Computed density of states near the Fermi level and Fermi velocity of crystals of three elements

Below are WC values of density of states near the Fermi level and Fermi velocity for 8 crystals of three elements, obtained with FLEUR. Before these calculations, each structure was relaxed with r2SCAN. The mean atomic mass requires no calculation beyond the formula.

```
crystal  structure  DOS within 0.2 eV of the Fermi level (states/eV per atom)  mean Fermi velocity (×10⁵ m/s)  mean atomic mass (u)
Ti2CuW      P4/mmm                                                       0.99                            3.25                    86
ZrMoN2        R-3m                                                       0.53                            4.87                    54
SrMg2Pb     P4/mmm                                                       0.52                            6.33                    86
LiPd2Ge    Heusler                                                       0.45                            7.06                    73
LiInAg2    Heusler                                                       0.28                           12.39                    84
YHfN2         R-3m                                                       0.22                            8.81                    74
CaCuO2      P4/mmm                                                       0.18                            6.61                    34
LiCdH2      P4/mmm                                                       0.17                            9.03                    30
```

Crystals with a higher density of states near the Fermi level mostly have a lower Fermi velocity. Counter to this, the Fermi velocity of LiInAg2 (12.39 ×10⁵ m/s) is higher than that of CaCuO2 (6.61 ×10⁵ m/s), although LiInAg2 has the higher density of states near the Fermi level (0.28 states/eV per atom against 0.18 states/eV per atom). The density of states near the Fermi level is highest for Ti2CuW, at 0.99 states/eV per atom, and lowest for LiCdH2, at 0.17 states/eV per atom.